Listed below are the mean nearest-neighbour distance and density of 14 crystals that contain tantalum, as calculated with r2SCAN+rVV10 using the unnamed plane-wave code.

```
crystal	structure	mean nearest-neighbour distance (Å)	density (g/cm³)
TaVO5	Cmmm	1.82	4.3
LiTaO3	Cmcm	1.89	5.7
TaSbO5	Cmmm	1.90	5.0
ScTaO4	Pnc2	1.95	6.9
Li2TaNbO6	C2	1.98	5.4
TaSn2BiO6	Amm2	2.03	7.5
TaPb2BiO6	Amm2	2.07	9.1
Ba2TiTaO6	Fm-3m	2.18	7.6
TaC	NiAs type	2.27	13.8
TaWSe2S2	P3m1	2.48	8.1
TaMoSe4	Cm	2.55	7.7
Hf2TaSi2	P4/mbm	2.56	11.6
Ti3TaMn4	Fmmm	2.57	8.6
Ta6AlNi	Pm-3	2.61	14.6
```

Where the density is higher, the mean nearest-neighbour distance is mostly larger too. An exception to this trend is TaPb2BiO6: its density is higher than that of TaMoSe4 (9.1 g/cm³ vs 7.7 g/cm³), yet its mean nearest-neighbour distance is smaller (2.07 Å vs 2.55 Å). The tendency is also not followed by TaC and Ti3TaMn4. A higher density is computed for TaC (13.8 g/cm³) than for Ti3TaMn4 (8.6 g/cm³), whereas the mean nearest-neighbour distance of TaC, 2.27 Å, is smaller than that of Ti3TaMn4, 2.57 Å. The highest density in the table is found for Ta6AlNi, at 14.6 g/cm³, and the lowest for TaVO5, at 4.3 g/cm³.